In the table that follows, 9 point defects in crystals that contain sodium are listed together with their defect formation energy and outward shift of the neighbours, as calculated with PET-OMAD-S in UPET.

```json
[
  {"crystal": "NaAu2", "crystal structure": "cubic Laves", "defect": "Na-on-Au antisite, cell of 24 atoms", "defect formation energy (eV)": 0.091, "mean outward shift of neighbours (Å)": 0.026},
  {"crystal": "Na2H", "crystal structure": "CdI2 type", "defect": "Na vacancy, cell of 26 atoms", "defect formation energy (eV)": 0.167, "mean outward shift of neighbours (Å)": 0.198},
  {"crystal": "KBaNa4", "crystal structure": "P-6m2", "defect": "Ba-on-Na antisite (site 3 of 3), cell of 36 atoms", "defect formation energy (eV)": 0.379, "mean outward shift of neighbours (Å)": 0.171},
  {"crystal": "Na4PtRuSb4", "crystal structure": "C2/m", "defect": "Pt-on-Na antisite (15-fold site), cell of 30 atoms", "defect formation energy (eV)": 0.591, "mean outward shift of neighbours (Å)": -0.031},
  {"crystal": "Na2HgSn", "crystal structure": "F-43m", "defect": "Hg vacancy, cell of 31 atoms", "defect formation energy (eV)": 1.066, "mean outward shift of neighbours (Å)": -0.139},
  {"crystal": "NaZnSb", "crystal structure": "P4/nmm", "defect": "Na vacancy, −1.5% biaxial strain in the (001) plane, cell of 23 atoms", "defect formation energy (eV)": 1.152, "mean outward shift of neighbours (Å)": -0.039},
  {"crystal": "Na4MgAu", "crystal structure": "I422", "defect": "Au vacancy, cell of 23 atoms", "defect formation energy (eV)": 1.290, "mean outward shift of neighbours (Å)": 0.018},
  {"crystal": "Na2Au2GePb", "crystal structure": "Cm", "defect": "Na vacancy (site 2 of 2), cell of 23 atoms", "defect formation energy (eV)": 1.329, "mean outward shift of neighbours (Å)": -0.023},
  {"crystal": "Na2Re2AsP", "crystal structure": "P4mm", "defect": "As vacancy, +3% biaxial strain in the (001) plane, cell of 23 atoms", "defect formation energy (eV)": 3.336, "mean outward shift of neighbours (Å)": -0.265}
]
```

In general, a larger outward shift of the neighbours is accompanied by a lower defect formation energy, although the relation is not strict. An exception is provided by the Na vacancy in Na2Au2GePb and the Hg vacancy in Na2HgSn. The outward shift of the neighbours is larger for the Na vacancy in Na2Au2GePb, at -0.023 Å compared with -0.139 Å, yet the defect formation energy of the Na vacancy in Na2Au2GePb is higher, at 1.329 eV compared with 1.066 eV. The values of the outward shift of the neighbours extend from -0.265 Å, obtained for the As vacancy in Na2Re2AsP, up to 0.198 Å, obtained for the Na vacancy in Na2H.

The defect energies refer to neutral defects, with atoms exchanged with the pure elements.